A computational survey of maximum atomic spin moments in crystals that contain selenium

I calculated the maximum atomic spin moments of 9 crystals that contain selenium with PBE in SIESTA and list the results in the table below. For the crystal structures, I relied on a prior relaxation performed with PBEsol. The mean atomic mass in the table is not a result of the calculations but follows directly from each formula.

```
crystal,max. spin moment of an atom (μB),mean atomic mass (u)
Ba2NiMoSe6 (Fm-3m),0.74,90.31
NbVSe2O2 (Cmmm),1.38,55.63
TaVSe2O2 (Cmmm),1.53,70.31
Cs2CoSe2 (Ibam),2.26,96.54
TaCrSe4 (Cmmm),2.60,91.47
Cr2CuSe4 (spinel),2.98,69.06
FeCuSe2 (P-42m),3.09,69.33
MgCr4CdSe8 (F-43m),3.18,69.75
Ca3CrReSe7 (I4mm),3.24,75.94
```

The mean atomic mass does not follow the maximum atomic spin moment in any clear way here. The 4 crystals that contain chromium have a mean maximum atomic spin moment of 3.00 μB, against 1.80 μB for the rest. Ca3CrReSe7 shows the largest maximum atomic spin moment in the table, 3.24 μB, while Ba2NiMoSe6 shows the smallest, 0.74 μB.

The calculations say nothing about whether each of these crystals can be produced, and some have so far only been described on paper.